Calculated mean nearest-neighbour distance, net spin moment per atom and density of crystals of space group P4mm

For 7 crystals of space group P4mm I computed mean nearest-neighbour distance, net spin moment per atom and density at the PBEsol level in GPAW. The table gives the values.

```
crystal    mean nearest-neighbour distance (Å)  net moment per atom (μB)  density (g/cm³)
HfFeCoNi                                  2.51                       0.9             11.1
Fe2Co3Ag3                                 2.51                       1.3              9.7
Mn3Co3Sn2                                 2.58                       1.3              9.1
TiVCd3Cu3                                 2.60                       0.1              8.4
CoPdSiGe                                  2.42                       0.0              8.3
MnCdCoSi                                  2.46                       0.6              8.2
MnAlCuSn                                  2.62                       0.0              7.3
```

As a rule, the density is higher where the net spin moment per atom is larger, though not in every case. This does not hold for Mn3Co3Sn2 and HfFeCoNi. Although Mn3Co3Sn2 has the larger net spin moment per atom (1.3 μB against 0.9 μB), its density of 9.1 g/cm³ is lower than that of HfFeCoNi, 11.1 g/cm³.